# Formation energy and mean nearest-neighbour distance computed for crystals of four elements

Table 1 gives calculated values of formation energy and mean nearest-neighbour distance for 7 crystals of four elements. The calculations used SevenNet-l3i5 and were run in SevenNet 0.13.0. The column of mean atomic masses is derived from the formulas, not from the calculations.

```
crystal     structure  formation energy (eV/atom)  mean atomic mass (u)  mean nearest-neighbour distance (Å)
MnFeNiPt         P4mm                      −0.098                  91.1                                 2.51
GaInAsN    I2_12_12_1                      −0.050                  68.4                                 2.18
ZrTiPb2O6         R3m                      −2.362                  64.9                                 2.07
La2HS2F         P-6m2                      −2.347                  60.3                                 2.60
NaLiTa2O6          R3                      −2.664                  48.8                                 2.00
LaTiAl2O6      P4/mmm                      −2.779                  33.7                                 1.99
ScGa2BN4           Pm                      −0.688                  31.4                                 1.78
```

Across the table, the mean nearest-neighbour distance is largest for La2HS2F and smallest for ScGa2BN4. The two values are 2.60 Å and 1.78 Å. The data show a tendency for the mean nearest-neighbour distance and the mean atomic mass to move together. A crystal with a larger mean nearest-neighbour distance mostly has a higher mean atomic mass. A counterexample is found in La2HS2F and GaInAsN. With 2.60 Å against 2.18 Å, La2HS2F has the larger mean nearest-neighbour distance. With 60.3 u against 68.4 u, its mean atomic mass is still lower than that of GaInAsN.